The heat capacity at 300 K, entropy at 298 K and density of crystals that contain tungsten

Listed below are 18 crystals that contain tungsten together with their heat capacity at 300 K, entropy at 298 K and density, as calculated with PET-OMAD-S using UPET 0.3.1. The mean atomic mass follows from the chemical formula, so it does not depend on the calculations.

| crystal | isobaric heat capacity at 300 K (J/(K·mol of atoms)) | entropy at 298 K (J/(K·mol of atoms)) | mean atomic mass (u) | density (g/cm³) |
|---|---|---|---|---|
| Ca2WMoO8 (I-4) | 19.3 | 21.3 | 41 | 5.28 |
| CaWO4 (I4_1/a) | 19.2 | 21.9 | 48 | 6.22 |
| SrWO4 (I4_1/a) | 19.5 | 24.0 | 56 | 6.44 |
| SrW2PbO8 (I-4) | 19.8 | 26.0 | 66 | 7.47 |
| Al3W2 (I4/mmm) | 22.6 | 27.3 | 90 | 9.74 |
| Nb3W (Fm-3m) | 24.1 | 35.9 | 116 | 11.29 |
| Ti2PtW (P4/mmm) | 23.8 | 33.1 | 119 | 12.95 |
| WAs (I4_1md) | 23.5 | 32.6 | 129 | 13.44 |
| VW (Fd-3m) | 23.3 | 29.7 | 117 | 13.54 |
| VW (CsCl type) | 23.2 | 29.5 | 117 | 13.72 |
| TiTaRuW (F-43m) | 23.6 | 31.9 | 128 | 13.93 |
| KW3 (Fm-3m) | 24.4 | 39.9 | 148 | 14.31 |
| TaNbRuW (F-43m) | 23.9 | 33.3 | 140 | 14.62 |
| TaNbW2 (Pmmm) | 24.0 | 34.9 | 160 | 16.12 |
| TaWN (P4/nmm) | 20.8 | 24.3 | 126 | 17.09 |
| W3Mo (Fm-3m) | 23.8 | 32.5 | 162 | 17.22 |
| NiW3 (Cu3Au type) | 24.1 | 36.1 | 153 | 17.57 |
| TaW7 (Im-3m) | 24.0 | 33.9 | 183 | 19.16 |

Of all entries, KW3 shows the highest entropy at 298 K and Ca2WMoO8 the lowest, with values of 39.9 J/(K·mol of atoms) and 21.3 J/(K·mol of atoms). The table shows a tendency for the entropy at 298 K to be higher in crystals whose heat capacity at 300 K is higher.

The comparison of Ca2WMoO8 with CaWO4 departs from the trend: the heat capacity at 300 K is 19.3 J/(K·mol of atoms) for Ca2WMoO8 and 19.2 J/(K·mol of atoms) for CaWO4, but the entropy at 298 K is 21.3 J/(K·mol of atoms) and 21.9 J/(K·mol of atoms), so Ca2WMoO8 has the lower value. The mean entropy at 298 K is 23.3 J/(K·mol of atoms) among the 4 crystals that contain oxygen and 32.5 J/(K·mol of atoms) among the others.